For 6 crystals of space group I-4, the minimum direct gaps below were computed with PW91 using FLEUR MaX-R8.1. The crystal structures were relaxed beforehand with PBE. Mean atomic mass comes from the formula, not from the calculations.

| crystal | minimum direct gap (eV) | mean atomic mass (u) |
|---|---|---|
| ZnIn2Se4 | 0.943 | 87.3 |
| ZnGa2Se4 | 1.354 | 74.4 |
| LiAlSi2N4 | 3.674 | 18.3 |
| CaLa4HgSe8 | 0.434 | 102.0 |
| AlAgSi2N4 | 2.555 | 30.9 |
| CaLa4CdSe8 | 1.269 | 95.7 |

LiAlSi2N4 has the largest minimum direct gap in the table, 3.674 eV, and CaLa4HgSe8 the smallest, 0.434 eV. Crystals with a larger minimum direct gap mostly have a lower mean atomic mass. Compare CaLa4CdSe8 and ZnIn2Se4: the minimum direct gap is 1.269 eV against 0.943 eV, so larger for CaLa4CdSe8, but the mean atomic mass of CaLa4CdSe8, 95.7 u, is higher than the 87.3 u of ZnIn2Se4.